### Computed electron affinity and band gap of films that contain boron

For 11 films that contain boron, the electron affinity and band gap were calculated with PBEsol in GPAW. The results are given below.

```
crystal             crystal structure                    film  electron affinity (eV)  band gap (eV)
InBAsP(100)                    Pmn2_1                   3.7 Å                   4.146           1.32
AlBAsN(010)                        Cm                   5.3 Å                   3.908           1.35
BC2N(110)                      P222_1                  12.8 Å                   5.256           0.29
Al2B3SbN6(11-20)                    –  9 Å, Sb at the surface                   1.907           3.05
Al2BAs3(11-20)                   P3m1                   3.8 Å                   3.997           1.50
Ca3BN3(110)                    P4/mmm                  12.5 Å                   2.061           0.68
Sc2Al3B5N10(11-20)                  –  7 Å, Sc at the surface                   1.330           1.77
InBSb2(11-20)                    P3m1                   4.0 Å                   4.315           0.65
Al2B3N5(100)                       C2                   6.3 Å                   2.509           3.26
AlGa2BAs4(11-20)                 P3m1                   5.8 Å                   4.908           0.18
Al2B3P5(010)                       Cm                   3.4 Å                   4.217           1.48
```

In general, a larger band gap goes with a smaller electron affinity in this table. One exception is Al2BAs3(11-20) compared with Ca3BN3(110). Its band gap of 1.50 eV exceeds the 0.68 eV of Ca3BN3(110), while its electron affinity of 3.997 eV is larger than the 2.061 eV of Ca3BN3(110). Crystals that contain nitrogen, 6 in total, average 2.829 eV in electron affinity, compared with 4.317 eV for the remaining ones.